Change in volume per atom and distance to the site's neighbours across point defects in crystals that contain tin

The table below gives change in volume per atom and distance to the site's neighbours for 11 point defects in crystals that contain tin, all calculated with PET-OMat-S using UPET 0.3.1.

| crystal | crystal structure | defect | change in volume (%) | mean distance to neighbours (Å) |
|---|---|---|---|---|
| SiGeSnN4 | P2_1/m | 25% B | -4.0 | 1.62 |
| GeSnO4 | P-42_1m | Ga-doped, cell of 24 atoms | -2.0 | 2.02 |
| Ba2ZrSnO6 | P4/mmm | N-doped, cell of 40 atoms | 0.5 | 2.14 |
| ZnCdSn2O6 | R3 | Bi-doped, cell of 40 atoms | 1.4 | 2.26 |
| Si3Ge5Sn2 | Cm | Ga-doped, cell of 30 atoms | -1.6 | 2.48 |
| Si5Ge3Sn2 | R3m | P-doped, cell of 30 atoms | 0.0 | 2.50 |
| Ge2Sn | P3m1 | Si-doped, cell of 24 atoms | -0.6 | 2.62 |
| Si5Sn | P-3m1 | In-doped, cell of 36 atoms | 1.2 | 2.68 |
| ZnCdSn2Sb4 | I-4 | Nb-doped, cell of 32 atoms | -0.8 | 2.72 |
| Sn2TeS3 | Ima2 | 8.33% Cl | 1.8 | 2.85 |
| SnSe | rock salt | 25% Bi | 1.9 | 3.05 |

I see a general tendency for a larger change in volume per atom to go with a larger distance to the site's neighbours. One case against the trend: for Bi-doped ZnCdSn2O6 the change in volume per atom is 1.4 % and the distance to the site's neighbours is 2.26 Å, for Nb-doped ZnCdSn2Sb4 the change in volume per atom is -0.8 % and the distance to the site's neighbours is 2.72 Å. The larger change in volume per atom here comes with the smaller distance to the site's neighbours. The 3 crystals that contain oxygen have a mean distance to the site's neighbours of 2.14 Å. The others average 2.56 Å.